Calculated distance to the site's neighbours and change in volume per atom for point defects in crystals that contain carbon

PET-OMAD-S calculations in UPET gave the distance to the site's neighbours and change in volume per atom listed here for 15 point defects in crystals that contain carbon.

| crystal | crystal structure | defect | mean distance to neighbours (Å) | change in volume (%) |
|---|---|---|---|---|
| SiGe4C5 | Cm | Bi-doped, cell of 30 atoms | 2.27 | 3.229 |
| Nb4Al2CN | P-3m1 | Bi-doped, cell of 32 atoms | 2.64 | 2.735 |
| Zr2SeC | R-3m | Pb-doped, cell of 28 atoms | 2.52 | 2.546 |
| Ti4CN3 | R-3m | 16.7% O | 2.17 | 0.412 |
| Zr2Hf2CN3 | R3m | Sc-doped, cell of 32 atoms | 2.29 | -0.270 |
| MgSc6CdC2 | Fm-3m | In-doped, cell of 40 atoms | 3.16 | -0.366 |
| HfTaNb2C4 | P4/mmm | Ti-doped, cell of 32 atoms | 2.23 | -0.457 |
| TaNb3C4 | Pmm2 | Ti-doped, cell of 32 atoms | 2.21 | -0.510 |
| Ta2Si3C5 | R3m | 16.7% Ga | 2.05 | -0.647 |
| TaNbC2 | C2/m | 25% Mo | 2.23 | -0.827 |
| TaVC2 | P4/mmm | Ti-doped, cell of 32 atoms | 2.12 | -0.856 |
| TiNbAlC | P-6m2 | 25% N | 2.12 | -0.905 |
| ZrC | P6_3mc | Ga-doped, cell of 36 atoms | 2.10 | -1.076 |
| Si5SnC6 | P3m1 | Al-doped, cell of 48 atoms | 1.96 | -1.431 |
| TaSi4C5 | Imm2 | 25% P | 1.82 | -2.343 |

The change in volume per atom ranges from -2.343 % for TaSi4C5 with 25% P to 3.229 % for Bi-doped SiGe4C5. In most cases, a crystal with a larger change in volume per atom also has a larger distance to the site's neighbours. Bi-doped SiGe4C5 goes against this: its change in volume per atom is larger than that of In-doped MgSc6CdC2 (3.229 % against -0.366 %), yet its distance to the site's neighbours is smaller (2.27 Å against 3.16 Å). A further exception: with 0.412 % against -0.457 %, Ti4CN3 with 16.7% O has a larger change in volume per atom than Ti-doped HfTaNb2C4, yet a smaller distance to the site's neighbours (2.17 Å against 2.23 Å).